### Crystals that contain nitrogen, computed densities of states near the Fermi level

The table lists the densities of states near the Fermi level of 13 crystals that contain nitrogen, calculated with RPBE in SIESTA. Structures: relaxed with PBEsol before these calculations. Mean atomic mass: from the formula, not computed.

| crystal | structure | mean atomic mass (u) | DOS within 0.2 eV of the Fermi level (states/eV per atom) |
|---|---|---|---|
| Ta3CN2 | Amm2 | 97.15 | 0.22 |
| TaN | P-62m | 97.48 | 0.09 |
| Al5AsP2N2 | R3m | 29.98 | 0.07 |
| YSc2N3 | I4/mmm | 36.81 | 0.02 |
| ZrNb3N4 | Pm-3m | 53.25 | 0.45 |
| Hf2W3N5 | R-3m | 97.85 | 0.49 |
| Hf2NbCN2 | P-3m1 | 81.65 | 0.31 |
| Zr2TiN | P6_3/mmc | 61.08 | 0.87 |
| ZrHfSiN | R3m | 77.95 | 0.44 |
| ZrTiMoN3 | I4mm | 46.18 | 0.49 |
| ZrHfGeN | R3m | 89.09 | 0.41 |
| CrN | rock salt | 33.00 | 1.14 |
| ZrHfTiN3 | I4mm | 59.93 | 0.34 |

Of all entries, CrN shows the highest density of states near the Fermi level (1.14 states/eV per atom) and YSc2N3 the lowest density of states near the Fermi level (0.02 states/eV per atom). The density of states near the Fermi level and the mean atomic mass show no consistent connection here.